The following values of maximum shift of a host atom and defect formation energy were computed for 8 point defects in crystals that contain nickel. All calculations were performed with PET-OMat-S in UPET.

```
crystal	crystal structure	defect	max. shift of a host atom (Å)	defect formation energy (eV)
NiRu3	P-6m2	Ru-on-Ni antisite, +1% biaxial strain in the (0001) plane, cell of 36 atoms	0.024	0.18
Fe2Ni	I4/mmm	Fe vacancy, cell of 26 atoms	0.117	1.74
Al8Cd2NiPt	P2/m	Al vacancy (next to 3 Cd and 1 Pt), cell of 23 atoms	1.993	0.15
MnCoNiSn	F-43m	Ni-on-Mn antisite, cell of 32 atoms	0.020	0.48
Ni3IrSi4	Pm	Ir-on-Ni antisite (site 3 of 3), cell of 32 atoms	0.125	-0.56
Al8NiCuMo2	P4/mmm	Cu-on-Mo antisite (next to 8 Al and 2 Cu), cell of 24 atoms	0.075	1.68
NiPdSiGe	Pm	Ni vacancy (site 2 of 2), cell of 31 atoms	0.172	1.28
ZrZnNi4	F-43m	Ni vacancy, cell of 23 atoms	0.083	1.55
```

If the crystals are sorted by maximum shift of a host atom, the values of defect formation energy show no recognisable trend. The maximum shift of a host atom ranges from 0.020 Å for the Ni-on-Mn antisite in MnCoNiSn to 1.993 Å for the Al vacancy in Al8Cd2NiPt.